### Calculated volume per atom and formation energy of crystals that contain cobalt

Calculations with optPBE-vdW, run in VASP, provide the volume per atom and formation energy of the 8 crystals that contain cobalt listed below.

```
crystal    structure  volume per atom (Å³)  formation energy (eV/atom)
CaCoNiSn2      I-4m2                  20.8                       −0.27
CrCoCuS4        P222                  20.7                       −0.54
CrCo2S4        P-42m                  19.5                       −0.59
CaCoNiGe2      I-4m2                  16.8                       −0.50
CaCoNiSi2      I-4m2                  15.4                       −0.60
TiCoSiGe      Pmn2_1                  13.9                       −0.34
CoGe           P2_13                  12.6                       −0.15
Al3CoNiRu       P3m1                  12.5                       −0.65
```

Knowing the formation energy of a crystal in the table gives little indication of its volume per atom. The volume per atom is largest for CaCoNiSn2, with 20.8 Å³, and smallest for Al3CoNiRu, with 12.5 Å³.